Calculated ionisation energy, electron affinity and band gap for 15 films with (11-20) faces follow. Method: HSE06@PBE, program: GPAW. Before this step, each structure was relaxed with PBEsol.

```
crystal	crystal structure	film	ionisation energy (eV)	electron affinity (eV)	band gap (eV)
AlP(11-20)	wurtzite	7.7 Å	6.335	3.7	2.625
NaBiSeS(11-20)	R3m	6.1 Å	5.023	3.8	1.271
SrCaF4(11-20)	R-3m	5.9 Å	8.150	0.9	7.297
AlGaO3(11-20)	R3m	10.8 Å	8.115	4.1	3.994
BeO(11-20)	wurtzite	10.8 Å	8.666	1.0	7.649
ZnTe(11-20)	wurtzite	6.4 Å	5.939	3.3	2.686
Sn2PbTe2Se(11-20)	P3m1	8.8 Å	4.722	3.7	0.977
BN(11-20)	wurtzite	5.1 Å	7.473	2.0	5.434
Al3SbAs2(11-20)	P3m1	10.3 Å	5.378	4.3	1.103
SiC(11-20)	wurtzite	4.6 Å, H-capped	6.166	1.5	4.699
MgZn3Se2S2(11-20)	P3m1	7.8 Å	6.657	3.2	3.454
CdS(11-20)	wurtzite	8.3 Å	6.783	4.0	2.802
ZnSiN2(11-20)	R3m	6.1 Å	6.642	3.8	2.833
MgSe(11-20)	wurtzite	6.3 Å	6.773	3.0	3.783
LaAgF4(11-20)	R-3m	8.3 Å	6.954	2.4	4.594
```

Of all entries, BeO(11-20) shows the largest band gap (7.649 eV) and Sn2PbTe2Se(11-20) the smallest (0.977 eV). A larger band gap generally goes with a higher ionisation energy, though not in every case. Compare SiC(11-20) and CdS(11-20): band gap is 4.699 eV and 2.802 eV, ionisation energy is 6.166 eV and 6.783 eV. So SiC(11-20) has the larger band gap but the lower ionisation energy. For the 4 crystals that contain selenium, the mean band gap comes to 2.371 eV. The other crystals give 4.156 eV.